Listed below are 13 point defects in crystals that contain copper together with their density of states near the Fermi level and distance to the site's neighbours. These quantities were computed at the PBEsol level, and Quantum ESPRESSO 7.5 was used for all calculations.

| crystal | crystal structure | defect | DOS within 0.4 eV of the Fermi level (states/eV per atom) | mean distance to neighbours (Å) |
|---|---|---|---|---|
| SrCuSb | P6_3/mmc | 12.5% Sc | 0.384 | 3.23 |
| Al4CuAu | Cmme | 12.5% Cd | 0.384 | 3.00 |
| CuAuSn2 | P3m1 | 5.56% Pb | 0.323 | 2.84 |
| Ti2AlCu | Cmmm | 25% Zr | 0.923 | 2.80 |
| CuAu | P4/mmm | 25% Ag | 0.281 | 2.76 |
| Al7Cu | C2/m | 14.3% Si, −3.6% biaxial strain in the (001) plane | 0.365 | 2.74 |
| CuAu3 | P4/mmm | Co-doped, cell of 32 atoms | 0.390 | 2.72 |
| Al2CoCu | P4/mmm | 12.5% Mn | 0.453 | 2.66 |
| MgCuSn | half-Heusler | Li-doped, cell of 24 atoms | 0.345 | 2.65 |
| Ba2CuHgO4 | P4/mmm | La-doped, cell of 32 atoms | 0.160 | 2.58 |
| Al4CuRh | I422 | Ni-doped, cell of 24 atoms | 0.394 | 2.49 |
| CaCuP | P6_3/mmc | 25% Ge | 0.199 | 2.31 |
| CdCuO2 | P3m1 | 25% Fe | 0.547 | 1.98 |

Within this set, the density of states near the Fermi level and the distance to the site's neighbours appear to be unrelated. When the crystals are grouped, the 5 that contain aluminium show a mean density of states near the Fermi level of 0.504 states/eV per atom, while the remainder show 0.329 states/eV per atom. Among the crystals considered, Ti2AlCu with 25% Zr has the highest density of states near the Fermi level, at 0.923 states/eV per atom, while the lowest density of states near the Fermi level, 0.160 states/eV per atom, is obtained for La-doped Ba2CuHgO4.